Listed below are entropy at 298 K, longitudinal speed of sound and elastic constant C11 of 18 crystals that contain ruthenium. Every value was calculated with PET-OMAD-S using UPET.

| crystal | structure | entropy at 298 K (J/(K·mol of atoms)) | longitudinal speed of sound (km/s) | C11 (GPa) |
|---|---|---|---|---|
| AlRu | NiAs type | 28.33 | 5.692 | 232 |
| PtRu3 | Cu3Au type | 31.55 | 6.189 | 540 |
| HfPtRuSi2 | I-4m2 | 30.08 | 5.292 | 288 |
| Ru2P | antifluorite | 26.77 | 5.756 | 447 |
| NbNiRuSi2 | I-4m2 | 27.41 | 6.292 | 266 |
| Al3NiIrRu | P4mm | 25.44 | 5.992 | 305 |
| NiRu | P4/mmm | 29.06 | 6.301 | 411 |
| NbRuSb | half-Heusler | 31.76 | 5.217 | 251 |
| Al2NiRu | Heusler | 23.78 | 6.516 | 263 |
| BaRu2As2 | I4/mmm | 35.19 | 4.064 | 159 |
| RuSi | P2_13 | 24.13 | 6.240 | 285 |
| AlGaRu2 | Heusler | 29.12 | 5.946 | 295 |
| ZrRuSb | half-Heusler | 37.84 | 4.396 | 180 |
| PtRu2 | CdI2 type | 32.06 | 5.642 | 556 |
| AlRu | CsCl type | 25.59 | 6.453 | 300 |
| TaRuSb | half-Heusler | 34.19 | 4.797 | 267 |
| HfRu | CsCl type | 34.00 | 4.823 | 374 |
| TiNbRu2 | Heusler | 31.14 | 5.773 | 306 |

The entropy at 298 K is highest for ZrRuSb (37.84 J/(K·mol of atoms)) and lowest for Al2NiRu (23.78 J/(K·mol of atoms)). The longitudinal speed of sound and the entropy at 298 K tend to move in opposite directions: a crystal whose longitudinal speed of sound is higher usually has a lower entropy at 298 K. Against the trend, the entropy at 298 K of PtRu3 (31.55 J/(K·mol of atoms)) is higher than that of AlRu (NiAs type) (28.33 J/(K·mol of atoms)), even though the longitudinal speed of sound of PtRu3 is higher, 6.189 km/s against 5.692 km/s. NiRu and Al3NiIrRu also go against the tendency. The longitudinal speed of sound of NiRu is higher, 6.301 km/s compared with 5.992 km/s, but the entropy at 298 K of NiRu is higher, 29.06 J/(K·mol of atoms) compared with 25.44 J/(K·mol of atoms). With a longitudinal speed of sound of 6.189 km/s and 6.240 km/s, PtRu3 and RuSi are close, but their entropy at 298 K differs clearly, 31.55 J/(K·mol of atoms) against 24.13 J/(K·mol of atoms). A mean entropy at 298 K of 34.60 J/(K·mol of atoms) belongs to the 3 crystals that contain antimony. For the remaining crystals it is 28.91 J/(K·mol of atoms). These calculations say nothing about whether each crystal can be made, and a few exist only on paper.